What this table holds is the degree of spin polarisation near the Fermi level, mean nearest-neighbour distance and density of states near the Fermi level of 17 crystals that contain manganese. None of it is measured: every value comes from PBE calculations run in Quantum ESPRESSO.

```
crystal                degree of spin polarisation (%)  mean nearest-neighbour distance (Å)  DOS within 0.2 eV of the Fermi level (states/eV per atom)
MnWF6 (R-3)                                     100.00                                2.001                                                        0.8
MnNiSb (half-Heusler)                            93.38                                2.559                                                        0.3
Mn2AlW (Heusler)                                 77.09                                2.552                                                        0.7
MnAl2Co (P4/mmm)                                 65.42                                2.510                                                        0.7
MnFePt2 (I-4m2)                                  52.49                                2.673                                                        0.6
Mn3CoB2 (Fmm2)                                   49.94                                2.128                                                        1.1
MnPdSb (half-Heusler)                            46.66                                2.694                                                        0.3
MnAl4Cu (I422)                                   45.63                                2.507                                                        0.4
MnPC (Pmm2)                                      37.83                                1.880                                                        0.5
MnNi4Cu3 (I4/mmm)                                32.41                                2.519                                                        1.0
MnCrB8 (C2/m)                                    29.36                                1.791                                                        0.2
MnAuP (P-62m)                                    28.80                                2.468                                                        0.8
BaMn2As2 (I4/mmm)                                17.65                                2.613                                                        0.7
Mn3Al3Rh2 (P-6m2)                                15.52                                2.516                                                        0.7
BaMnIrAs2 (I-4m2)                                14.53                                2.667                                                        0.5
Mn6FeIrN2 (Fm-3m)                                11.04                                2.025                                                        1.2
TiMn2B6 (R-3m)                                    3.17                                1.917                                                        0.4
```

MnWF6 comes out with the highest degree of spin polarisation near the Fermi level in the table, 100.00 %, while TiMn2B6 has the lowest, 3.17 %. Knowing the degree of spin polarisation near the Fermi level of a crystal here doesn't tell you much about its mean nearest-neighbour distance, since the two aren't related in any obvious way. MnCrB8 and MnAuP have nearly the same degree of spin polarisation near the Fermi level, 29.36 % and 28.80 %, yet their mean nearest-neighbour distances are clearly apart, at 1.791 Å and 2.468 Å.